### Table of change in volume per atom and distance to the site's neighbours for point defects in crystals that contain zinc

The table lists the change in volume per atom and distance to the site's neighbours of 13 point defects in crystals that contain zinc, as calculated with PBE+D3(BJ) in CP2K 2026.2.

\begin{tabular}{lrrrr}
\hline
crystal & crystal structure & defect & change in volume (\%) & mean distance to neighbours (Å) \\
\hline
MgZn2Cd2Te5 & Imm2 & 20\% As & -4.7 & 2.558 \\
ZnGeN2 & P3m1 & 11.1\% Al & 0.1 & 1.890 \\
Zn2HgTe2Se & I-4m2 & Li-doped, cell of 30 atoms & -2.0 & 2.639 \\
Zn6SeS5 & P3m1 & Al-doped, cell of 36 atoms & 1.4 & 2.293 \\
ZnTe & zinc blende & 3.7\% Al & 0.8 & 2.661 \\
ZnCd2Hg3Se6 & Cm & 16.7\% Cl & 8.2 & 3.025 \\
ZnGeAs2 & I-42d & 12.5\% Cu & -0.8 & 2.374 \\
Zn4Se3S & Cm & 8.33\% As & 0.0 & 2.415 \\
Zn2In2CdO6 & R3m & 16.7\% Ga & 0.0 & 1.896 \\
Zn6TeSeS4 & P3m1 & 4.17\% Al & 0.9 & 2.356 \\
Rb2Zn3GeAs4 & C222 & 12.5\% S & 0.4 & 2.541 \\
Zn5CdS6 & R3m & 20\% Al & 1.8 & 2.325 \\
ZnCd2HgTe4 & I-4 & Bi-doped, cell of 32 atoms & 2.4 & 3.059 \\
\hline
\end{tabular}

A change in volume per atom of 8.2 % is calculated for ZnCd2Hg3Se6 with 16.7% Cl, the largest value in the table. The smallest, -4.7 %, belongs to MgZn2Cd2Te5 with 20% As. Sorting by the distance to the site's neighbours does not bring the change in volume per atom into any recognisable order.